For 9 crystals that contain niobium, the density of states near the Fermi level and Fermi velocity were calculated with PBE using VASP, and the results are given below. Prior to these calculations, all structures were relaxed with PBEsol.

| crystal | DOS within 0.2 eV of the Fermi level (states/eV per atom) | mean Fermi velocity (×10⁵ m/s) |
|---|---|---|
| NbAg (NiAs type) | 1.10 | 2.426 |
| TiNbN2 (P-6m2) | 0.62 | 2.420 |
| NbH (I4/mmm) | 0.53 | 4.762 |
| NbInSi2 (R3m) | 0.44 | 4.546 |
| Nb2CN (P-3m1) | 0.42 | 4.570 |
| NbSi2B (R3m) | 0.41 | 5.370 |
| NbGe2 (I4/mmm) | 0.30 | 7.035 |
| NbFeCoSi (F-43m) | 0.30 | 2.627 |
| TaNbB2 (Amm2) | 0.22 | 6.087 |

Among the listed crystals, the Fermi velocity of NbGe2 is highest and that of TiNbN2 is lowest, with 7.035 ×10⁵ m/s and 2.420 ×10⁵ m/s respectively. For most crystals in the table, a higher Fermi velocity is accompanied by a lower density of states near the Fermi level. An exception to this tendency is NbH: its Fermi velocity is higher than that of NbFeCoSi (4.762 ×10⁵ m/s against 2.627 ×10⁵ m/s), yet its density of states near the Fermi level is higher (0.53 states/eV per atom against 0.30 states/eV per atom).